**Debye temperature and mean nearest-neighbour distance for a set of crystals of space group Pmmm that contain nickel**

Table 1 lists the Debye temperature and mean nearest-neighbour distance of 11 crystals of space group Pmmm that contain nickel, calculated at the EAM level with LAMMPS.

```
crystal	elastic Debye temperature (K)	mean nearest-neighbour distance (Å)
FeNi2	577.33	2.440
FeNi5	517.42	2.446
Fe2CoNi5	414.59	2.503
Fe6Co5Ni	409.88	2.455
Fe2Ni5Pd	371.95	2.504
Co2NiPd	343.45	2.521
CoNi2Pt	318.29	2.490
CoNi4PdPt2	303.30	2.527
Ni2PdPt	291.32	2.594
CoNiPt2	275.95	2.602
Fe2CoNi2Pt3	257.73	2.538
```

Among the crystals listed, the largest mean nearest-neighbour distance is found for CoNiPt2, at 2.602 Å, while FeNi2 has the smallest, at 2.440 Å. There is a clear tendency for the mean nearest-neighbour distance to be smaller in crystals whose Debye temperature is higher. For Fe2Ni5Pd and CoNi2Pt, the trend does not hold: the Debye temperature is 371.95 K for Fe2Ni5Pd and 318.29 K for CoNi2Pt, whereas the mean nearest-neighbour distance is 2.504 Å and 2.490 Å, respectively, so the mean nearest-neighbour distance of Fe2Ni5Pd is larger.